### Point defects in crystals that contain gallium: maximum shift of a host atom, defect formation energy and outward shift of the neighbours

The following table gives calculated values for the maximum shift of a host atom, defect formation energy and outward shift of the neighbours of 9 point defects in crystals that contain gallium. All values come from PBE+D3(BJ) calculations performed in GPAW 26.7.0.

```
crystal	crystal structure	defect	max. shift of a host atom (Å)	defect formation energy (eV)	mean outward shift of neighbours (Å)
Ga4TeSe2S	P3m1	Te-on-S antisite, cell of 32 atoms	0.107	0.755	0.106
Ga4Te3Se	P3m1	Ga-on-Te antisite (site 2 of 3), cell of 32 atoms	0.065	2.014	0.005
GaTe	C2/m	Ga-on-Te antisite (site 2 of 3), cell of 36 atoms	0.284	1.311	-0.068
GaInS2	P-6m2	Ga-on-In antisite, cell of 32 atoms	0.189	-0.295	-0.134
Ga3InSeS3	P3m1	Se vacancy, cell of 31 atoms	0.221	2.641	-0.214
GaIn3Te2Se2	P3m1	Se vacancy (next to 3 In), cell of 31 atoms	0.258	2.462	-0.256
GaS	R-3m	S vacancy, cell of 27 atoms	0.288	3.074	-0.259
Ga7InSe8	P3m1	Ga vacancy (site 4 of 7), cell of 47 atoms	1.196	2.596	-0.618
Ga8Se7S	P3m1	Ga vacancy (site 5 of 8), cell of 47 atoms	1.193	2.578	-0.633
```

Of all the entries, the S vacancy in GaS shows the highest defect formation energy (3.074 eV) and the Ga-on-In antisite in GaInS2 the lowest (-0.295 eV). As a rule, those crystals whose outward shift of the neighbours is larger have a defect formation energy that is lower. Not every pair follows the trend. The Ga-on-Te antisite in Ga4Te3Se, whose outward shift of the neighbours is larger than that of the Ga-on-In antisite in GaInS2 (0.005 Å versus -0.134 Å), has a defect formation energy of 2.014 eV, which is higher than the -0.295 eV found for the Ga-on-In antisite in GaInS2. Only neutral defects are treated, and the energies assume that atoms are exchanged with the pure elements.